This report covers 11 crystals of four elements. Their formation energy and mean nearest-neighbour distance were obtained from r2SCAN calculations carried out in the unnamed plane-wave code and are given in the following table. Unlike the other columns, the mean atomic mass was not calculated but derived from the formula.

| crystal | formation energy (eV/atom) | mean atomic mass (u) | mean nearest-neighbour distance (Å) |
|---|---|---|---|
| Al2B4PN5 (P3m1) | -0.81 | 17 | 1.6615 |
| Ca6SiGeN2 (Fm-3m) | -0.81 | 37 | 2.5919 |
| ZnCdSiS4 (Imma) | -0.64 | 48 | 2.3641 |
| Al4Co2AgRu (I4/mmm) | -0.44 | 54 | 2.4801 |
| Hf2Ti3NbN6 (Cm) | -1.79 | 56 | 2.1357 |
| AlCu2BSe4 (I-4) | -0.46 | 60 | 2.2084 |
| NiCu2PtSi4 (Pm) | -0.21 | 62 | 2.3415 |
| NiPtRu3Si5 (P4mm) | -0.44 | 70 | 2.5043 |
| SrTa2PbO6 (Fm-3m) | -2.67 | 75 | 2.1883 |
| AlSb4As3P2 (I-4m2) | 0.23 | 80 | 2.6298 |
| Ba10Al10InSn (Pmm2) | -0.40 | 85 | 3.1850 |

Of the crystals in the table, Ba10Al10InSn has the largest mean nearest-neighbour distance, at 3.1850 Å, and Al2B4PN5 the smallest, at 1.6615 Å. Where the mean nearest-neighbour distance is larger, the formation energy is usually higher too.

One departure from the trend concerns Ca6SiGeN2 and NiCu2PtSi4. With a mean nearest-neighbour distance of 2.5919 Å, Ca6SiGeN2 lies above NiCu2PtSi4 at 2.3415 Å, but its formation energy, -0.81 eV/atom, is lower than that of NiCu2PtSi4, -0.21 eV/atom. Although the mean nearest-neighbour distance of AlCu2BSe4 (2.2084 Å) is close to that of SrTa2PbO6 (2.1883 Å), their formation energies differ markedly, at -0.46 eV/atom and -2.67 eV/atom.

These calculations leave open whether all of the crystals can actually be made, and some of them have so far existed only on paper.